### Computed values for crystals of space group Fm-3m: volume per atom and density

The table below gives the volume per atom and density of 10 crystals of space group Fm-3m, calculated with PBE in the unnamed code.

| crystal | volume per atom (Å³) | density (g/cm³) |
|---|---|---|
| Li7Sb | 18.8 | 1.88 |
| Na7Cl8 | 24.6 | 2.00 |
| Ca7Ge | 36.4 | 2.01 |
| ZnS3 | 16.1 | 4.17 |
| SnH2 | 15.4 | 4.33 |
| As | 22.4 | 5.56 |
| In7O | 25.2 | 6.75 |
| Zr3W | 20.5 | 9.24 |
| RuMo3 | 15.4 | 10.51 |
| Ta | 21.4 | 14.02 |

Of the crystals listed, Ta has the highest density (14.02 g/cm³) and Li7Sb the lowest density (1.88 g/cm³). No clear pattern links the volume per atom to the density in these data. Density is the mean atomic mass divided by the volume per atom. With the mass in u and the volume in Å³, multiplying by 1.6605 gives the density in g/cm³.